The work function and surface energy of films with (10-10) faces

For this report I calculated the work function and surface energy of 16 films with (10-10) faces, using PBE in GPAW, and the results are gathered in the table below.

| crystal | crystal structure | film | work function (eV) | surface energy (J/m²) |
|---|---|---|---|---|
| Mg5Au(10-10) | R32 | 6.2 Å | 3.483 | 0.69 |
| HfTi2C3(10-10) | P-3m1 | 10.9 Å | 3.973 | 3.96 |
| ZrHf2C3(10-10) | P-3m1 | 5.7 Å | 4.015 | 3.80 |
| PtPb(10-10) | NiAs type | 7.6 Å | 4.016 | 0.64 |
| TiNbC2(10-10) | R-3m | 4.5 Å | 4.151 | 3.88 |
| Al3Cu2(10-10) | P-3m1 | 3.6 Å | 4.299 | 1.44 |
| ZrGe(10-10) | NiAs type | 9.9 Å | 4.318 | 1.14 |
| TiCrSe2(10-10) | P-3m1 | 6.4 Å | 4.424 | 0.43 |
| Cu(10-10) | P6_3/mmc | 8.9 Å | 4.618 | 1.36 |
| Ru(10-10) | hcp | 7.1 Å | 4.798 | 2.92 |
| NiAs(10-10) | NiAs type | 12.7 Å | 4.864 | 0.78 |
| WN(10-10) | wurtzite | 5.1 Å | 4.905 | 1.07 |
| AgPt(10-10) | R-3m | 4.1 Å | 5.131 | 1.36 |
| Au(10-10) | hcp | 20.2 Å | 5.198 | 0.69 |
| SiC(10-10) | NiAs type | 5.0 Å | 5.794 | 2.58 |
| LiC6(10-10) | P6/mmm | 3.7 Å | 5.951 | 3.68 |

In this table there is no clear relationship between the work function and the surface energy. Looking at the work function, the two ends of the range are LiC6(10-10) at 5.951 eV and Mg5Au(10-10) at 3.483 eV.